Minimum direct gap, volume per atom and density for crystals that contain zirconium

The table lists the minimum direct gap, volume per atom and density of 11 crystals that contain zirconium, calculated with LDA in VASP 6.6.1. Mean atomic mass is taken from the formula, not from the calculations.

| crystal | structure | minimum direct gap (eV) | volume per atom (Å³) | density (g/cm³) | mean atomic mass (u) |
|---|---|---|---|---|---|
| ZrHfO4 | I4_1/a | 4.151 | 10.7 | 8.7 | 55.6 |
| ZrHf3O8 | P-42m | 4.385 | 10.6 | 9.9 | 62.9 |
| ZrSnS4 | Imma | 0.236 | 22.4 | 4.2 | 56.4 |
| ZrWO5 | I4mm | 1.304 | 19.2 | 4.4 | 50.7 |
| ZrHf3O8 | Cmmm | 3.731 | 12.2 | 8.6 | 62.9 |
| ZrS2 | CdI2 type | 1.291 | 21.1 | 4.1 | 51.8 |
| ZrHfPb2O6 | Pmm2 | 2.494 | 13.9 | 9.3 | 78.0 |
| ZrHfS4 | P-4m2 | 0.680 | 19.5 | 5.7 | 66.3 |
| ZrHf2SiO8 | Pmm2 | 1.887 | 10.2 | 8.2 | 50.4 |
| Zr2TiO6 | Immm | 1.815 | 10.1 | 6.0 | 36.3 |
| Ba2ZrTiO6 | Pmm2 | 2.630 | 13.5 | 6.3 | 51.0 |

A higher density mostly goes with a larger minimum direct gap in this table. ZrHfPb2O6 runs against this: its density is higher than that of ZrHf3O8 (Cmmm) (9.3 g/cm³ against 8.6 g/cm³), yet its minimum direct gap is smaller (2.494 eV against 3.731 eV). Mean minimum direct gap: 0.736 eV for the 3 crystals that contain sulfur, 2.800 eV for the rest.